For 17 crystals that contain tin, the mean nearest-neighbour distances given below were calculated with PBEsol using VASP 6.6.1. The mean atomic mass is given by the composition alone and requires no calculation of the crystal.

| crystal | structure | mean nearest-neighbour distance (Å) | mean atomic mass (u) |
|---|---|---|---|
| AgAu2Sn | Amm2 | 2.8933 | 155.1 |
| InAgAu2Sn | P-6m2 | 2.7843 | 147.1 |
| AgAuSn8 | P2/c | 2.8584 | 125.5 |
| SnTe | P6_3/mmc | 3.0768 | 123.2 |
| AgSn | WC type | 2.9571 | 113.3 |
| Ta2Ge2SnC | I-4m2 | 2.3422 | 106.3 |
| InCoSn2 | P-6m2 | 2.6397 | 102.8 |
| Cd3SnSe4 | P4/mmm | 2.8059 | 96.5 |
| Li2SnTe3 | Cm | 2.7012 | 85.9 |
| CdAg2SnSe2S2 | P1 | 2.4655 | 83.6 |
| Zn2GeSnAs4 | I-4 | 2.4638 | 77.7 |
| SiGe2Sn | Pmm2 | 2.4869 | 73.0 |
| SiSnPb2O6 | R-3 | 2.0110 | 65.7 |
| VSn3Se2S6 | C2 | 2.4729 | 63.1 |
| SnSO | Imma | 2.2545 | 55.6 |
| Si3SnSe4S4 | P1 | 2.2115 | 53.9 |
| SnSiO4 | P2 | 1.7159 | 35.1 |

Crystals with a larger mean nearest-neighbour distance generally have a higher mean atomic mass as well. SiGe2Sn has a larger mean nearest-neighbour distance than Ta2Ge2SnC (2.4869 Å against 2.3422 Å), yet its mean atomic mass is lower, at 73.0 u against 106.3 u.

AgSn is a further exception when compared with InAgAu2Sn. Its mean nearest-neighbour distance is larger, 2.9571 Å versus 2.7843 Å, but its mean atomic mass is lower, 113.3 u versus 147.1 u. Of all entries, the largest mean nearest-neighbour distance belongs to SnTe (3.0768 Å) and the smallest mean nearest-neighbour distance to SnSiO4 (1.7159 Å). InAgAu2Sn and Cd3SnSe4 have nearly the same mean nearest-neighbour distance (2.7843 Å and 2.8059 Å) but clearly different values of the mean atomic mass, at 147.1 u and 96.5 u.